Ionisation energy and band gap across sheets that contain oxygen

For 16 sheets that contain oxygen, the table gives the ionisation energy and band gap as calculated with HSE06@PBE in GPAW 26.7.0. All crystal structures had been relaxed with another method, PBE+D3(BJ), before these runs.

```
crystal                  form  ionisation energy (eV)  band gap (eV)
Nb2O5            single layer                   10.43           4.82
Ta2Mo2O11        single layer                    9.79           4.48
HfO2             single layer                    9.14           6.72
CdMoTeO6         single layer                    8.95           4.63
AgSO3F           single layer                    8.10           4.08
PtO2       parallel, O over O                    8.09           3.05
Hg2SiO4          single layer                    7.98           4.49
Si2CO2               2 layers                    7.93           3.95
AgNO2                5 layers                    7.57           2.44
AlHO2                2 layers                    7.05           6.05
As2O3                2 layers                    6.86           5.18
YIO                  2 layers                    6.85           4.63
Li4I2O               3 layers                    6.75           5.44
SnO              single layer                    6.04           3.35
SnPbO2               2 layers                    5.89           2.44
MgH2O2               5 layers                    5.87           5.02
```

Nb2O5 has the highest ionisation energy in the table, 10.43 eV, and MgH2O2 the lowest ionisation energy, 5.87 eV. The band gap says little about the ionisation energy in this set of crystals.